### Calculated elastic constant C13 and elastic constant C33 for crystals that contain carbon

Values of elastic constant C13 and elastic constant C33 for 13 crystals that contain carbon. They were calculated in UPET 0.3.1 with PET-OMat-S.

| crystal | C13 (GPa) | C33 (GPa) |
|---|---|---|
| Nb5CN4 (R-3m) | 231 | 369.81 |
| Ta3VWC5 (R3m) | 222 | 521.77 |
| HfNbWC3 (P3m1) | 190 | 487.56 |
| HfVWC3 (P3m1) | 179 | 500.07 |
| TaVC2 (P3m1) | 138 | 249.12 |
| In2Co3Ni3C2 (P-4m2) | 133 | 322.82 |
| Ti3Fe6Sn2C (P-3m1) | 108 | 328.75 |
| LaCeB8C4 (I4/mmm) | 84 | 583.43 |
| HfSi3Ge2C2 (P3m1) | 68 | 197.17 |
| Mn6Co2CN (P4/mmm) | 56 | 233.91 |
| Si3Ge2Sn2C3 (R3m) | 50 | 234.72 |
| Si3Ge2PbC2 (P3m1) | 44 | 209.50 |
| NaInB2C2 (P-3m1) | 22 | 134.79 |

The elastic constant C33 of LaCeB8C4 is 583.43 GPa, the highest here. The elastic constant C33 of NaInB2C2 is 134.79 GPa, the lowest here. A higher elastic constant C33 mostly goes with a higher elastic constant C13 in this table. Compare LaCeB8C4 with Nb5CN4. LaCeB8C4 has the higher elastic constant C33 (583.43 GPa against 369.81 GPa), but its elastic constant C13 is lower (84 GPa against 231 GPa). The 3 crystals that contain tungsten have a mean elastic constant C33 of 503.13 GPa. The others have a mean elastic constant C33 of 286.40 GPa.